# Calculated change in volume per atom and substitution energy of tin-doped crystals

The table lists the change in volume per atom and substitution energy of 6 tin-doped crystals, which we calculate with PBEsol in the unnamed plane-wave code.

| crystal | crystal structure | defect | change in volume (%) | substitution energy (eV) |
|---|---|---|---|---|
| VO2 | P4_2/mnm | Sn-doped, cell of 24 atoms | 3.4 | 2.706 |
| ZnAg2GeSe4 | I-4 | Sn-doped, cell of 40 atoms | 1.1 | -0.208 |
| Sc2Ge2Te4Se | Cm | Sn-doped, cell of 36 atoms | 1.3 | 2.769 |
| AlInB2P4 | Amm2 | Sn-doped, cell of 32 atoms | 1.4 | 1.969 |
| Sc9Al3O2 | P-3m1 | Sn-doped, cell of 28 atoms | 0.6 | -0.698 |
| Ti2NbN3 | I4/mmm | Sn-doped, cell of 30 atoms | 1.6 | 5.191 |

- Sn-doped Sc9Al3O2 gives the lowest substitution energy we find in this table, -0.698 eV, while Sn-doped Ti2NbN3 gives the highest substitution energy, 5.191 eV.
- As a tendency, the table pairs a larger change in volume per atom with a higher substitution energy.
- The tendency does not hold for Sn-doped VO2 and Sn-doped Sc2Ge2Te4Se. Although Sn-doped VO2 has the larger change in volume per atom of the two, 3.4 % against 1.3 %, its substitution energy of 2.706 eV is lower than the 2.769 eV of Sn-doped Sc2Ge2Te4Se.

All defects here are neutral. Their energies assume that atoms are exchanged with the pure elements.